Crystals of space group F-43m that contain oxygen: band gap, lattice parameter a and density

The table lists the band gap, lattice parameter a and density of 8 crystals of space group F-43m that contain oxygen, calculated with WC in GPAW. The mean atomic mass is derived from the formula alone.

```
crystal     mean atomic mass (u)  band gap (eV)   a (Å)  density (g/cm³)
BaCaCoWO6                  51.62          0.000  7.9114              6.9
TiSiO4                     23.32          4.100  7.9263              1.9
BaSrZnWO6                  57.02          2.915  8.0145              7.4
BaSrHfTiO6                 54.73          2.472  8.0786              6.9
ZrSiO4                     30.55          5.143  8.2452              2.2
BaZrSnPbO6                 65.05          3.119  8.2479              7.7
ZnAl4CdO8                  29.55          3.175  8.2629              4.9
SiGe6O8                    39.46          2.286  9.8276              4.1
```

Sorting the table by lattice parameter a leaves the band gap without a clear pattern. With almost equal lattice parameter a, 7.9114 Å for BaCaCoWO6 and 7.9263 Å for TiSiO4, the two differ clearly in band gap: 0.000 eV against 4.100 eV.